# Summary of net spin moments per atom across crystals that contain antimony

The table lists net spin moments per atom for 9 crystals that contain antimony, calculated with PBEsol in Quantum ESPRESSO. Unlike the other columns, the mean atomic mass needs no calculation: the formula fixes it.

| crystal | mean atomic mass (u) | net moment per atom (μB) |
|---|---|---|
| Mn2Cu2SbAs (P4mm) | 72.27 | 1.20 |
| CrNiSb (P-62m) | 77.48 | 1.05 |
| NaFe2Sb2 (I4/mmm) | 75.64 | 0.84 |
| FePd6Sb (P4/mmm) | 102.02 | 0.58 |
| TiCrSb2 (P-3m1) | 85.85 | 0.48 |
| Ti2FeCoSb2 (R3m) | 75.67 | 0.15 |
| MnCuSb (I-4m2) | 80.08 | 0.00 |
| FeSbO2F2 (C2/c) | 41.27 | 0.00 |
| NaMnSb (P4/nmm) | 66.56 | 0.00 |

No clear link between the net spin moment per atom and the mean atomic mass is visible here.